Calculations with optB88-vdW, run in SIESTA, provide the density and band gap of the 12 crystals that contain chlorine in the table below.

\begin{tabular}{lrr}
\hline
crystal & density (g/cm³) & band gap (eV) \\
\hline
Na5Br2Cl3 (Immm) & 2.618 & 4.40 \\
GePbCl4 (R-3m) & 4.372 & 2.92 \\
Li3AgCl4 (Pm-3m) & 2.939 & 1.85 \\
SiSnPb2Cl12 (C2) & 3.456 & 1.82 \\
Na2SnCl6 (Fm-3m) & 2.607 & 1.70 \\
LaSCl (P4/nmm) & 4.728 & 1.09 \\
CuCl (P4/nmm) & 4.279 & 1.07 \\
CuAg3Cl4 (P-43m) & 4.312 & 0.72 \\
GaCdS2Cl (P2/m) & 3.965 & 0.62 \\
SnPbCl6 (Pmma) & 3.768 & 0.00 \\
MnPbCl6 (Pmma) & 3.648 & 0.00 \\
ZrPbCl6 (Pmma) & 3.796 & 0.00 \\
\hline
\end{tabular}

We find no clear pattern between the band gap and the density in these crystals. Of all entries, LaSCl has the highest density, at 4.728 g/cm³, and Na2SnCl6 the lowest density, at 2.607 g/cm³.